This data set contains 15 point defects in crystals that contain germanium. For each, Quantum ESPRESSO with PBEsol provides the calculated distance to the site's neighbours and change in volume per atom.

| crystal | crystal structure | defect | mean distance to neighbours (Å) | change in volume (%) |
|---|---|---|---|---|
| Ge2SiN4 | R3m | 12.5% C | 1.955 | 1.992 |
| Si3Ge3N8 | P-6 | 12.5% C | 1.839 | 2.623 |
| Ni3IrSi2Ge2 | Pm | 25% As | 2.464 | 1.561 |
| SiGe | R-3m | 12.5% Al, −1% biaxial strain in the (0001) plane | 2.408 | 0.826 |
| Ge5C3 | P-43m | 16.7% N | 2.082 | 0.142 |
| Ge3N4 | P6_3/m | S-doped, cell of 28 atoms | 2.251 | 5.544 |
| Si3Ge2Sn | P3m1 | 25% As | 2.458 | 0.912 |
| Ni6SiGe | P4/mmm | 8.33% Al | 2.465 | 2.326 |
| Co4Si3Ge | R3 | 12.5% Ni | 2.541 | 0.517 |
| HfTiSiGe | Pmmm | 25% Ga | 2.826 | -0.270 |
| GeO2 | P4_2/mnm | Ga-doped, cell of 24 atoms | 1.953 | 1.245 |
| Ba4GeBr4 | P-43m | 25% S | 2.971 | -0.912 |
| SiGe2SnO8 | Imm2 | 25% B | 1.917 | 0.316 |
| SiGe3 | P-6m2 | 12.5% Sb | 2.633 | 2.744 |
| Mg2Ge | antifluorite | Sb-doped, cell of 24 atoms | 2.927 | 2.301 |

The distance to the site's neighbours and the change in volume per atom show no clear relation in this table. Ba4GeBr4 with 25% S and Sb-doped Mg2Ge have nearly the same distance to the site's neighbours (2.971 Å and 2.927 Å) but clearly different changes in volume per atom (-0.912 % and 2.301 %).